## Results for point defects in crystals that contain calcium: calculated maximum atomic spin moment and gap between filled and empty levels

Listed below are the maximum atomic spin moment and gap between filled and empty levels of 6 point defects in crystals that contain calcium, as obtained from calculations at the LDA level with CP2K. Prior to these calculations, all structures were relaxed with PBEsol.

\begin{tabular}{lrrrr}
\hline
crystal & crystal structure & defect & max. spin moment of an atom (μB) & gap between filled and empty levels (eV) \\
\hline
Ca4Al6O13 & I-43m & 7.69\% N & 0.9 & 0.856 \\
CaCl2 & Pnnm & Bi-doped, cell of 24 atoms & 0.9 & 0.683 \\
CaF2 & fluorite & F vacancy, cell of 23 atoms & 0.3 & 0.294 \\
CaSeO4 & I4\_1/a & Ca vacancy, cell of 23 atoms & 0.3 & 0.000 \\
CsCaF3 & cubic perovskite & Cs vacancy, cell of 34 atoms & 0.1 & 0.000 \\
Ca2IN & R-3m & Ca vacancy, cell of 27 atoms & 0.0 & 0.000 \\
\hline
\end{tabular}

For most pairs of crystals in the table, the one with the larger gap between filled and empty levels also has the larger maximum atomic spin moment.